# Crystals of space group I4/mmm: calculated volume per atom, minimum optical phonon frequency and formation energy

The volume per atom, minimum optical phonon frequency and formation energy shown in the table for 9 crystals of space group I4/mmm are not measured but computed, using MACE-MPA-0 as implemented in MACE.

| crystal | volume per atom (Å³) | min. optical phonon at Γ (cm⁻¹) | formation energy (eV/atom) |
|---|---|---|---|
| Co2NiSi6 | 13.08 | 138 | -0.4605 |
| Al3Cu4 | 13.25 | 100 | -0.1463 |
| Zn2SiO4 | 9.50 | -178 | -1.7274 |
| Lu2MgO4 | 11.54 | -135 | -3.2214 |
| Sc2BC2 | 11.67 | 201 | -0.6330 |
| ZrV2Si2 | 15.23 | 116 | -0.6109 |
| Zr3Ti2O10 | 10.67 | -159 | -3.2044 |
| Hf2Mo3N5 | 11.08 | -32 | -0.8765 |
| YCu2PS2 | 20.83 | 30 | -0.5223 |

The table suggests that the minimum optical phonon frequency follows the formation energy in the same direction, so that a higher formation energy generally goes along with a higher minimum optical phonon frequency. A counterexample is provided by Al3Cu4, whose formation energy of -0.1463 eV/atom is higher than the -0.6330 eV/atom of Sc2BC2, while its minimum optical phonon frequency (100 cm⁻¹) is nevertheless lower than the 201 cm⁻¹ of Sc2BC2. Zn2SiO4 and Lu2MgO4 also do not follow the pattern, since Zn2SiO4 has the higher formation energy of the two, -1.7274 eV/atom to -3.2214 eV/atom, while its minimum optical phonon frequency of -178 cm⁻¹ is lower than the -135 cm⁻¹ of Lu2MgO4. Negative entries in this table of phonon frequencies stand for imaginary frequencies, and their presence shows that the structure is not stable in this form.